**Table of density, formation energy and mean nearest-neighbour distance for crystals that contain palladium**

r2SCAN calculations in VASP give the density, formation energy and mean nearest-neighbour distance of the 14 crystals that contain palladium listed here.

```
crystal         structure  density (g/cm³)  formation energy (eV/atom)  mean nearest-neighbour distance (Å)
CsRbPdCl6           F-43m            3.442                      -1.428                                 2.61
CoPd3Si8             Pmmm            5.590                      -0.230                                 2.38
InPd2            P6_3/mmc           10.839                      -0.530                                 2.68
Na2PdI6            I4/mmm            4.530                      -0.790                                 2.96
Zn2PdPtO4            R-3m            8.962                      -0.929                                 1.95
Au5PdSn2             Pmm2           14.933                      -0.097                                 2.88
PdPtSi              I-4m2           11.862                      -0.719                                 2.47
PdSb4                Ccce            7.792                      -0.007                                 2.77
Ni2Pd2SiGe3            Pm            8.300                      -0.367                                 2.37
ZrPdSi       half-Heusler            6.681                      -0.846                                 2.63
Ti2PdIrSi4             Pm            7.241                      -0.517                                 2.46
Pd2PtIrSi4             Pm           10.057                      -0.645                                 2.41
CsRbPdBrCl5          Imm2            3.625                      -1.403                                 2.63
NiPdGe             P4/nmm            9.742                      -0.450                                 2.39
```

In this table, mean nearest-neighbour distance and density show no clear relation. The largest mean nearest-neighbour distance in the table belongs to Na2PdI6, 2.96 Å, the smallest to Zn2PdPtO4, 1.95 Å.

These results say nothing about whether every crystal listed can be made. Some of them exist only on paper.